Computed maximum atomic spin moments for a set of crystals of space group P4/mmm

Listed below are 8 crystals of space group P4/mmm together with their maximum atomic spin moments, as calculated with revPBE in Quantum ESPRESSO. Before these calculations, all structures were relaxed with PBEsol. Unlike the other columns, the mean atomic mass is not calculated but read off from the formula.

| crystal | mean atomic mass (u) | max. spin moment of an atom (μB) |
|---|---|---|
| MnPt | 125.0 | 3.509 |
| Sr2VMnO6 | 37.7 | 2.489 |
| Sr2MnAlO6 | 35.3 | 1.941 |
| Sr2MnFeO6 | 38.2 | 2.728 |
| Sr2CrAgO4 | 49.9 | 2.817 |
| Sr2CrAuO4 | 61.0 | 2.861 |
| Sr2CrCuO4 | 44.3 | 2.612 |
| Sr2MnNiO6 | 38.5 | 2.097 |

Of the crystals in the table, MnPt has the largest maximum atomic spin moment, at 3.509 μB, and Sr2MnAlO6 the smallest, at 1.941 μB. There is a general tendency for the maximum atomic spin moment to be larger where the mean atomic mass is higher. The tendency breaks down for Sr2CrCuO4 and Sr2MnFeO6: Sr2CrCuO4 has the higher mean atomic mass of the two (44.3 u against 38.2 u), yet its maximum atomic spin moment (2.612 μB) is smaller than that of Sr2MnFeO6 (2.728 μB).